## Data set of titanium vacancies with outward shift of the neighbours, maximum shift of a host atom, defect formation energy and density of states near the Fermi level

The data set covers 8 titanium vacancies. For each of them it gives the outward shift of the neighbours, maximum shift of a host atom, defect formation energy and density of states near the Fermi level, calculated with PBEsol using GPAW.

```
crystal    crystal structure                                                       defect  mean outward shift of neighbours (Å)  max. shift of a host atom (Å)  defect formation energy (eV)  DOS within 0.4 eV of the Fermi level (states/eV per atom)
HfTi3Si8                Amm2                   Ti vacancy (site 2 of 2), cell of 35 atoms                                -0.100                            0.2                          2.98                                                       0.27
TiCoNiSi6               P3m1                                 Ti vacancy, cell of 35 atoms                                -0.058                            0.1                          3.02                                                       0.31
Ti4Si3Ge                P2/m                   Ti vacancy (site 2 of 2), cell of 31 atoms                                -0.055                            0.1                          1.85                                                       0.63
Ti4Si7Ge                  C2                   Ti vacancy (site 3 of 3), cell of 23 atoms                                -0.048                            0.2                          4.01                                                       0.45
Ti3NbCo8               P-4m2  Ti vacancy (next to 12 Co, 2 Nb and 2 Ti), cell of 23 atoms                                -0.034                            0.3                          3.07                                                       1.42
TiSiGe                  F222         Ti vacancy (next to 4 Ge and 6 Si), cell of 35 atoms                                -0.031                            0.1                          3.66                                                       0.43
TiTaNbC3                I4mm                                 Ti vacancy, cell of 29 atoms                                 0.059                            0.1                          6.30                                                       0.28
ZrHfTiN3                P3m1                                 Ti vacancy, cell of 23 atoms                                 0.091                            0.1                          3.59                                                       0.30
```

The highest defect formation energy in the table belongs to the Ti vacancy in TiTaNbC3, at 6.30 eV, and the lowest to the Ti vacancy in Ti4Si3Ge, at 1.85 eV. A larger outward shift of the neighbours usually goes with a higher defect formation energy in this table, with some exceptions. For the Ti vacancy in ZrHfTiN3 and the Ti vacancy in Ti4Si7Ge the tendency is reversed: outward shift of the neighbours 0.091 Å against -0.048 Å, defect formation energy 3.59 eV against 4.01 eV, so the Ti vacancy in ZrHfTiN3 has the larger outward shift of the neighbours but the lower defect formation energy. Averaged over the 5 crystals that contain silicon, the defect formation energy is 3.10 eV, against 4.32 eV for the rest. For the defects, which are all neutral, energies are given relative to the pure elements as the source and sink of atoms.